Crystals that contain sulfur: effective electron mass and minimum direct gap

This table holds calculated values of the effective electron mass and minimum direct gap for 9 crystals that contain sulfur. The calculations were done in CP2K at the PBE+D4 level. Before these calculations, the structures were relaxed with a different method, PBE. The mean atomic mass is simply worked out from the formula, so it is not a result of the calculations.

```
crystal     structure  mean atomic mass (u)  electron mass (mₑ)  minimum direct gap (eV)
Cd5Te2S3        I-4m2                 91.34               0.065                      0.4
MgCd5Se3S3       P3m1                 76.62               0.108                      0.8
Zn4CdS5         I-4m2                 53.42               0.157                      1.7
MgZn4S5           R3m                 44.61               0.178                      2.1
K5AgS3          P-62m                 44.39               0.315                      1.2
CsRbGa2S4          C2                 60.76               0.322                      2.8
Al2CS             R3m                 24.51               0.331                      1.8
NaS             P-62m                 27.52               0.377                      1.6
Li2CS3           C2/m                 20.35               0.829                      0.7
```

Crystals with a higher mean atomic mass mostly have a smaller effective electron mass, although this is a tendency rather than a strict rule. An exception appears with CsRbGa2S4 and MgZn4S5. The effective electron mass of CsRbGa2S4 is larger (0.322 mₑ, against 0.178 mₑ for MgZn4S5), even though CsRbGa2S4 has the higher mean atomic mass (60.76 u, against 44.61 u). The effective electron mass ranges from 0.065 mₑ for Cd5Te2S3 up to 0.829 mₑ for Li2CS3.